In this section I turn to 8 crystals of space group I-4 that contain tellurium. Their volume per atom and band gap, as listed below, come from calculations with r2SCAN that I carried out in VASP. The column of mean atomic masses stands apart from the others: its values follow from the composition alone.

```
crystal     volume per atom (Å³)  mean atomic mass (u)  band gap (eV)
Ca2WTeO8                    13.1                  43.3            3.6
Ba2WTeO8                    16.9                  59.5            3.8
ZnGa2Te4                    30.7                 102.2            1.5
ZnHg4Te4Se                  32.8                 145.7            0.0
AlGaAg2Te4                  30.7                 102.9            1.1
Hg5Te4Se                    34.3                 159.2            0.0
Sr2WTeO8                    14.8                  51.2            3.7
WPb2TeO8                    15.2                  71.2            2.9
```

I find that band gap and mean atomic mass tend to move in opposite directions: where the band gap is larger, the mean atomic mass is usually lower. Consider Ba2WTeO8 and Ca2WTeO8. The band gap is 3.8 eV for Ba2WTeO8 and 3.6 eV for Ca2WTeO8, so Ba2WTeO8 has the larger band gap. Its mean atomic mass, however, is higher: 59.5 u, as against 43.3 u. If I take only the 4 crystals that contain oxygen, the mean band gap comes to 3.5 eV. The remaining crystals give a mean of 0.7 eV.